This table holds the band gap and effective hole mass of 6 crystals that contain titanium. The numbers come from PBEsol calculations run in VASP 6.6.1. The crystal structures were relaxed beforehand with another method, r2SCAN. The column with mean atomic mass is not a result of the calculations. It follows directly from the formula.

```
crystal     structure  mean atomic mass (u)  band gap (eV)  hole mass (mₑ)
Ti2Si3C5         P3m1                    24           1.18             1.7
Ti2ZnGeO6          R3                    33           1.41             6.7
Ba2SrTi3O9      P-3m1                    43           1.74             1.2
BaSr2Ti3O9      P-3m1                    40           1.75             1.1
Sr3Ti2O7       I4/mmm                    39           1.86             1.4
ZrHf2TiO8         R3m                    52           1.93             0.7
```

- The band gap spans from 1.18 eV for Ti2Si3C5 to 1.93 eV for ZrHf2TiO8.
- Crystals with a larger band gap tend to have a higher mean atomic mass as well.
- Compare Sr3Ti2O7 (band gap 1.86 eV, mean atomic mass 39 u) with Ba2SrTi3O9 (band gap 1.74 eV, mean atomic mass 43 u). Sr3Ti2O7 has the larger band gap, yet the lower mean atomic mass.
- Take the 3 crystals that contain strontium. On average, their band gap is 1.78 eV. The other crystals average 1.51 eV.